### Computed minimum optical phonon frequency, density, mean nearest-neighbour distance and formation energy for crystals of space group P-6m2 that contain arsenic

Using SevenNet 0.13.0 at the SevenNet-0 level, the minimum optical phonon frequency, density, mean nearest-neighbour distance and formation energy were worked out for 7 crystals of space group P-6m2 that contain arsenic, as the table shows.

```
crystal,min. optical phonon at Γ (cm⁻¹),density (g/cm³),mean nearest-neighbour distance (Å),formation energy (eV/atom)
Na6BiAs,39.95,3.031,3.04,-0.3862
Ba2AuPtAs2,38.30,8.234,2.89,-0.9946
Gd2GaAu2As,-41.81,10.692,2.81,-0.9197
Pt2SbAs,-76.38,12.250,2.71,-0.3495
Co4GeAs,-65.11,9.097,2.38,-0.1025
V4AsC2Cl,-59.80,5.582,2.21,-0.4697
Fe4AsC2Cl,-155.54,6.383,2.15,0.0917
```

Broadly, the crystals with the higher minimum optical phonon frequencies were also those with the larger mean nearest-neighbour distances. A counterexample came from V4AsC2Cl and Pt2SbAs: with −59.80 cm⁻¹ the minimum optical phonon frequency of V4AsC2Cl was higher than the −76.38 cm⁻¹ of Pt2SbAs, but its mean nearest-neighbour distance of 2.21 Å was smaller than 2.71 Å. In the table of phonon frequencies, a negative value stood for an imaginary frequency, which meant that the structure was not stable in this form.